### Distance to the site's neighbours and change in volume per atom for point defects in crystals that contain barium

The table lists distance to the site's neighbours and change in volume per atom for 16 point defects in crystals that contain barium, calculated with r2SCAN in the unnamed code.

| crystal | crystal structure | defect | mean distance to neighbours (Å) | change in volume (%) |
|---|---|---|---|---|
| BaMg2Zn2Si3 | P-4m2 | Y-doped, cell of 32 atoms | 3.3517 | −2.63 |
| Ba2MgGa7 | P-4m2 | 25% La | 3.4753 | −2.51 |
| AcBa3 | P6_3/mmc | La-doped, cell of 24 atoms | 4.1925 | −2.32 |
| BaLaAlS4 | P2_1/m | Sc-doped, cell of 28 atoms | 2.6982 | −1.69 |
| BaAgSeF | P4/nmm | Sr-doped, cell of 32 atoms | 2.4799 | −1.19 |
| Ba2AlOsO6 | Fm-3m | La-doped, cell of 30 atoms | 2.7209 | −1.08 |
| BaMoO3 | cubic perovskite | 12.5% K | 2.8488 | −1.07 |
| Ba2SrPt3Sb3 | R32 | Sn-doped, cell of 36 atoms | 2.6052 | 0.00 |
| BaZr2SnO6 | Pmm2 | Bi-doped, cell of 40 atoms | 2.4637 | 0.50 |
| BaFeO3 | P6_3/mmc | Mn-doped, cell of 30 atoms | 1.9147 | 0.69 |
| BaCuSi2P3 | P2_1/m | Ag-doped, cell of 42 atoms | 2.4979 | 1.01 |
| BaNbS3 | P6_3/mmc | Zr-doped, cell of 30 atoms | 2.5637 | 1.38 |
| Ba2ZrHfO6 | P4/mmm | 16.7% F | 2.2188 | 2.02 |
| BaGeB2O6 | R-3 | 12.5% Al | 1.7551 | 2.17 |
| BaSrHf2O6 | Imm2 | 16.7% F | 2.2357 | 2.29 |
| BaRuO3 | P6_3/mmc | Cl-doped, cell of 30 atoms | 2.3936 | 3.38 |

Change in volume per atom ranges from −2.63 % for Y-doped BaMg2Zn2Si3 to 3.38 % for Cl-doped BaRuO3. The change in volume per atom is mostly smaller where the distance to the site's neighbours is larger.

Sn-doped Ba2SrPt3Sb3 and Sr-doped BaAgSeF break the pattern. The distance to the site's neighbours of Sn-doped Ba2SrPt3Sb3 is larger (2.6052 Å against 2.4799 Å), but its change in volume per atom is larger (0.00 % against −1.19 %). The tendency also fails for Zr-doped BaNbS3 and Bi-doped BaZr2SnO6. Although the distance to the site's neighbours of Zr-doped BaNbS3 is larger (2.5637 Å against 2.4637 Å), its change in volume per atom is larger (1.38 % against 0.50 %). The 8 crystals that contain oxygen have a mean change in volume per atom of 1.11 %. The others average −0.99 %.